## Table of lattice parameter a, density and formation energy, crystals of space group P31m that contain antimony

Calculations with PBEsol in VASP gave the lattice parameter a, density and formation energy shown here. The set covers 15 crystals of space group P31m that contain antimony. The column of mean atomic mass needs no calculation. The formula fixes it.

```
crystal          a (Å)  density (g/cm³)  formation energy (eV/atom)  mean atomic mass (u)
Al2GaIn3Sb3As3  7.4371            5.136                     -0.1092                  88.2
AlGa5Sb6        7.4743            5.338                     -0.1075                  92.2
Sr3Zn6Sb5As     7.6805            5.773                     -0.4890                  89.3
Ga3In3SbP5      7.0341            4.801                     -0.2342                  69.2
Mg3Si2GeSb6     7.5748            4.186                      0.1077                  77.7
Sr3Zn6Sb3As2P   7.4689            5.584                     -0.5363                  80.1
In6Sb5N         7.6291            5.976                      0.0094                 109.3
Al2In3BSb3P3    7.1635            4.777                     -0.0821                  72.3
In6SbAs5        7.5294            5.609                     -0.1613                  98.8
Sr3Zn6SbAs5     7.3382            5.640                     -0.6126                  76.8
Al2Ga3InSb6     7.5655            5.152                     -0.0920                  92.4
YSc3Ga3In2Sb9   6.9864            6.364                     -0.3120                  97.7
Al3In3SbAs3P2   7.1818            4.537                     -0.2690                  69.5
Al2Ga3SbAs3N3   5.9337            5.341                     -0.0319                  54.3
Ga3InSb2N6      5.6597            6.296                      0.0362                  54.3
```

The lattice parameter a is largest for Sr3Zn6Sb5As and smallest for Ga3InSb2N6. The two values are 7.6805 Å and 5.6597 Å. In most cases, where the mean atomic mass is higher, the lattice parameter a is larger. YSc3Ga3In2Sb9 goes against this. Its mean atomic mass is higher than that of Mg3Si2GeSb6 (97.7 u against 77.7 u). Yet its lattice parameter a is smaller (6.9864 Å against 7.5748 Å). The same break in the trend appears for In6SbAs5 and Sr3Zn6Sb5As. The mean atomic mass of In6SbAs5 (98.8 u) is higher than that of Sr3Zn6Sb5As (89.3 u). Even so, the lattice parameter a of In6SbAs5 (7.5294 Å) is smaller than that of Sr3Zn6Sb5As (7.6805 Å).